Point defects in crystals that contain aluminium and their maximum gap near the Fermi level, distance to the site's neighbours and change in volume per atom

Calculations with PBE in GPAW 26.7.0 gave the maximum gap near the Fermi level, distance to the site's neighbours and change in volume per atom of 10 point defects in crystals that contain aluminium. The table shows the results.

\begin{tabular}{lrrrrr}
\hline
crystal & crystal structure & defect & max. gap near the Fermi level (eV) & mean distance to neighbours (Å) & change in volume (\%) \\
\hline
GaAlAs2 & I-4m2 & Si-doped, cell of 32 atoms & 0.5 & 2.444 & 0.35 \\
Ga3AlAs4 & Amm2 & Si-doped, cell of 32 atoms & 0.3 & 2.449 & 0.50 \\
AlGa2As3 & Imm2 & Ge-doped, cell of 30 atoms & 0.6 & 2.469 & 0.30 \\
AlGa4As5 & R3m & Zn-doped, cell of 30 atoms & 0.3 & 2.470 & -0.27 \\
GaAlP2 & Pmn2\_1 & 12.5\% Cd, +1.5\% biaxial strain in the (001) plane & 1.6 & 2.526 & 0.78 \\
AlIn2As2P & Cm & 25\% Si & 0.3 & 2.548 & 0.75 \\
Al4Ga3As7 & R3m & Mg-doped, cell of 42 atoms & 0.7 & 2.578 & 0.65 \\
AlInAsP & P3m1 & S-doped, cell of 36 atoms & 0.4 & 2.587 & 0.80 \\
AlAs & wurtzite & Sn-doped, cell of 36 atoms & 1.1 & 2.632 & 1.57 \\
Al4Te2SeS & Pm & 12.5\% Sn, +0.5\% biaxial strain in the (100) plane & 0.6 & 2.715 & 3.79 \\
\hline
\end{tabular}

In this table, the change in volume per atom of Al4Te2SeS with 12.5% Sn is the largest, at 3.79 %. That of Zn-doped AlGa4As5 is the smallest, at −0.27 %. There is a trend between the change in volume per atom and the distance to the site's neighbours. Crystals with a larger change in volume per atom mostly show a larger distance to the site's neighbours. An exception is Si-doped GaAlAs2. Its change in volume per atom of 0.35 % is larger than the −0.27 % of Zn-doped AlGa4As5. Its distance to the site's neighbours of 2.444 Å is smaller than the 2.470 Å of Zn-doped AlGa4As5. GaAlP2 with 12.5% Cd and Mg-doped Al4Ga3As7 also break the trend. GaAlP2 with 12.5% Cd has the larger change in volume per atom, 0.78 % compared with 0.65 %. But its distance to the site's neighbours, 2.526 Å, is smaller than the 2.578 Å of Mg-doped Al4Ga3As7. We can split the table in two. The 6 crystals that contain gallium average 0.39 % in change in volume per atom. The others average 1.73 %.